## Maximum zone-centre phonon frequency without LO shift and bulk modulus for a set of crystals that contain iron

The table lists maximum zone-centre phonon frequency without LO shift and bulk modulus for 10 crystals that contain iron. All values were calculated with SevenNet-0 in SevenNet.

```
crystal,structure,"max. phonon at Γ, no LO shift (cm⁻¹)",bulk modulus (GPa)
Fe2CoNiB2,Cm,636.35,200.8
Na2VFeO4,C2/m,513.83,101.8
LaZrFe4Si4,C2/m,424.69,155.2
Ti2V2Mn2FeCo,P4mm,324.59,210.5
Fe3Co7,Amm2,284.34,129.3
MnGaFeAs,P2_1,277.52,99.2
Fe4Ni,Fmmm,268.73,69.7
FeNi6Pt,Cmmm,260.04,212.7
Fe2Ni,antifluorite,241.56,123.1
FeCoPdIr,Pmmm,191.79,156.0
```

No consistent trend links the maximum zone-centre phonon frequency without LO shift to the bulk modulus across these crystals. The maximum zone-centre phonon frequency without LO shift ranges from 191.79 cm⁻¹ for FeCoPdIr to 636.35 cm⁻¹ for Fe2CoNiB2.